## The density of states near the Fermi level and volume per atom of crystals that contain magnesium

Below, 13 crystals that contain magnesium are compared by their density of states near the Fermi level and volume per atom, each calculated with PBE as implemented in SIESTA.

```
crystal,structure,DOS within 0.2 eV of the Fermi level (states/eV per atom),volume per atom (Å³)
MgGaAgPt,F-43m,0.326,16.732
Mg2GaTl,F-43m,0.390,23.839
Mg5Pb,R32,0.427,24.127
Mg3Sn,Cu3Au type,0.405,22.808
SrMgCuBi2,P3m1,0.463,30.018
Sr2MgReS6,Fm-3m,0.677,22.366
La2MgAu2Sn,P3m1,0.997,26.724
LaMg2Ge2,P-3m1,0.545,25.596
Mg3Ga2Pt3,Pmm2,0.410,16.540
MgCuPI,P4/mmm,0.632,21.635
Mg2Ag2CO,R3m,0.233,14.811
Mg4ZnPd,C2/m,0.272,18.593
MgAgAuSn,F-43m,0.339,20.125
```

Broadly, crystals with a larger volume per atom also tend to have a higher density of states near the Fermi level. Still, there are departures from the trend, such as Mg2GaTl and MgCuPI. Here Mg2GaTl has the larger volume per atom, at 23.839 Å³ against 21.635 Å³, while its density of states near the Fermi level is lower, at 0.390 states/eV per atom against 0.632 states/eV per atom. The mean density of states near the Fermi level is 0.299 states/eV per atom among the 3 crystals that contain silver and 0.522 states/eV per atom among the rest. The density of states near the Fermi level spans from 0.233 states/eV per atom for Mg2Ag2CO up to 0.997 states/eV per atom for La2MgAu2Sn. Calculations of this kind do not tell us whether all of these crystals can actually be made, and some of them exist only on paper.